The table below gives the band gap and mean nearest-neighbour distance of 9 crystals of space group Cmc2_1, calculated with r2SCAN+D3(BJ) in the unnamed plane-wave code.

```
crystal    band gap (eV)  mean nearest-neighbour distance (Å)
PNF2               6.590                               1.5453
In2O3              1.235                               2.1090
In2S3              1.755                               2.4802
In2Te3             0.492                               2.8134
B3Sb2P             1.110                               2.0521
In2Se3             1.020                               2.6046
Ag2SnSeS2          0.467                               2.4554
Ga2InN3            1.438                               1.9773
K2Se3              0.951                               2.7455
```

Where the band gap is larger, the mean nearest-neighbour distance is generally smaller. One departure from the tendency involves In2S3 and B3Sb2P. Although In2S3 has the larger band gap of the two, at 1.755 eV against 1.110 eV, its mean nearest-neighbour distance of 2.4802 Å is larger than the 2.0521 Å of B3Sb2P.